For 12 crystals of space group P-3m1 that contain oxygen, the density, minimum direct gap and volume per atom were calculated in VASP 6.6.1 with rSCAN, and the table collects the results.

```
crystal,density (g/cm³),minimum direct gap (eV),volume per atom (Å³)
Zr2TiO6,5.80,2.449,10.4
Zr2HfO6,7.79,4.216,10.8
Sc2O3,4.16,4.405,11.0
AlInCu2O4,5.89,1.830,11.7
GaInCu2O4,6.34,1.486,12.3
Lu2O3,10.37,4.489,12.7
ScInCu2O4,5.51,1.566,13.2
Y2O3,5.56,5.185,13.5
Ba3Zr2TiO9,6.19,3.169,14.1
Ba3Zr2SnO9,6.52,4.627,14.5
Ba3Zr2HfO9,6.92,4.054,14.7
La2SO2,5.76,3.568,19.7
```

Across the table, the density gave no clear indication of the minimum direct gap. ScInCu2O4 and Y2O3 had nearly the same density, 5.51 g/cm³ and 5.56 g/cm³, but clearly different minimum direct gap: 1.566 eV against 5.185 eV. Lu2O3 had the highest density, 10.37 g/cm³, and Sc2O3 the lowest, 4.16 g/cm³.